**Crystals that contain phosphorus compared by minimum direct gap and volume per atom**

The table below lists the minimum direct gap and volume per atom of 9 crystals that contain phosphorus, all calculated with HSE06 in VASP.

```
crystal	minimum direct gap (eV)	volume per atom (Å³)
GaBAsP (Pmm2)	1.12	16.70
Zn2InPN4 (I-4)	3.29	11.56
Al3InP4 (Pmm2)	2.22	21.62
MgBe2P2 (P-3m1)	3.54	14.14
Ga3InP4 (P-43m)	2.06	21.59
ScZn2PN4 (I-4)	4.45	11.38
Zn3P2 (P4_2/nmc)	1.16	18.65
NaBeP (P6_3/mmc)	2.48	17.05
MgSnBiP (I2_12_12_1)	0.47	30.21
```

There is a general tendency in the table for a larger minimum direct gap to go along with a smaller volume per atom. One exception is Al3InP4. Its minimum direct gap of 2.22 eV is larger than the 1.12 eV of GaBAsP, but its volume per atom, at 21.62 Å³, is larger than that of GaBAsP, at 16.70 Å³.